Calculated with PBEsol in VASP, the volume per atom, density and density of states near the Fermi level of 10 crystals of four elements are collected in the table below.

| crystal | volume per atom (Å³) | density (g/cm³) | DOS within 0.2 eV of the Fermi level (states/eV per atom) |
|---|---|---|---|
| HfW3C2N2 (Pmm2) | 10.603 | 15.31 | 0.448 |
| Ni2Cu3AgSn2 (R3m) | 14.113 | 9.61 | 0.402 |
| CdFePb2O4 (Pmmm) | 14.898 | 9.01 | 0.293 |
| NiPtRu2Si4 (Pm) | 13.299 | 8.87 | 0.212 |
| TiNb2MoN4 (P3m1) | 10.160 | 7.88 | 0.437 |
| Ba2BiSbO6 (P4/mmm) | 15.821 | 7.36 | 0.149 |
| Zr2AuPO6 (P4/mmm) | 12.998 | 6.47 | 0.317 |
| GaInBiSb (R3m) | 33.159 | 6.45 | 0.102 |
| ScHfTi2Si4 (Pm) | 15.775 | 5.68 | 0.466 |
| Rb2ScTlCl6 (P4/mmm) | 32.118 | 3.27 | 0.151 |

As a general tendency, a higher density of states near the Fermi level goes with a smaller volume per atom in this table. Compare ScHfTi2Si4 with Zr2AuPO6. The density of states near the Fermi level of ScHfTi2Si4 is higher (0.466 states/eV per atom against 0.317 states/eV per atom), yet its volume per atom (15.775 Å³) is larger than that of Zr2AuPO6 (12.998 Å³). Volume per atom ranges from 10.160 Å³ for TiNb2MoN4 up to 33.159 Å³ for GaInBiSb. Ba2BiSbO6 and Rb2ScTlCl6 have nearly the same density of states near the Fermi level (0.149 states/eV per atom and 0.151 states/eV per atom) but clearly different volumes per atom (15.821 Å³ and 32.118 Å³).